Summary of computed band gap and density for crystals of four elements

Listed below are the band gap and density of 15 crystals of four elements, each computed at the PBEsol level with Quantum ESPRESSO.

```
crystal     structure  band gap (eV)  density (g/cm³)
ZrHfV2Re2        Imm2          0.000           12.585
Ta2NbCN2         Amm2          0.000           11.968
W2MoSi3Ge3         C2          0.000           10.035
Zr2WMoTe16       I422          0.000            7.201
SrCaPd4P4        Cmmm          0.000            6.716
ZrTi2TaSi4       Pmmm          0.000            6.508
Ti2ZnCuSi4      P-4m2          0.000            5.161
Al2GaInO6       P-6m2          2.028            5.113
Rb2MgZnF6      P4/mmm          4.500            4.572
Al3Ga4As6P        R3m          0.757            4.445
Na2MgGeO4        C2/m          2.791            4.154
InBH4S          F-43m          0.000            3.956
MgScGaC2        P-4m2          0.150            3.781
CaMgSi2O6         R-3          5.276            3.217
Ti4GeSnO12         C2          3.569            2.999
```

Crystals with a higher density generally had a smaller band gap, although the trend was not strict. For Al2GaInO6 and InBH4S, the relation was reversed: Al2GaInO6 had the higher density (5.113 g/cm³, compared with 3.956 g/cm³), yet its band gap (2.028 eV) was larger than that of InBH4S (0.000 eV).

The mean density was 8.765 g/cm³ among the 3 crystals that contain zirconium and 5.510 g/cm³ among those that did not. Among these crystals, the density reached its maximum of 12.585 g/cm³ for ZrHfV2Re2 and its minimum of 2.999 g/cm³ for Ti4GeSnO12.